For 12 crystals that contain carbon, the mean nearest-neighbour distance and formation energy were calculated with PBE using VASP, and the values are given below.

| crystal | mean nearest-neighbour distance (Å) | formation energy (eV/atom) |
|---|---|---|
| WC (WC type) | 2.21 | -0.20 |
| Nb2InC (P6_3/mmc) | 2.41 | -0.45 |
| SiSnPbC (Pmm2) | 2.22 | 0.39 |
| Si4Ge4SnC (R3m) | 2.35 | 0.35 |
| Ta6AlSiC4 (P-6m2) | 2.30 | -0.59 |
| HfTaNb2C4 (Cmmm) | 2.25 | -0.74 |
| Zr3HfC4 (Cmmm) | 2.34 | -0.94 |
| TiNbC (P3m1) | 2.15 | -0.59 |
| Cu3CS (Amm2) | 2.07 | 0.53 |
| NbVCN (R3m) | 2.12 | -0.78 |
| CdCO3 (Pnma) | 1.50 | -1.35 |
| Si5GeSnC5 (P3) | 1.97 | 0.10 |

The largest mean nearest-neighbour distance in the table is found for Nb2InC (2.41 Å), the smallest for CdCO3 (1.50 Å). No consistent trend of the formation energy with the mean nearest-neighbour distance could be identified in the table. The mean nearest-neighbour distance is nearly the same for SiSnPbC (2.22 Å) and HfTaNb2C4 (2.25 Å), but the formation energy differs clearly: 0.39 eV/atom against -0.74 eV/atom.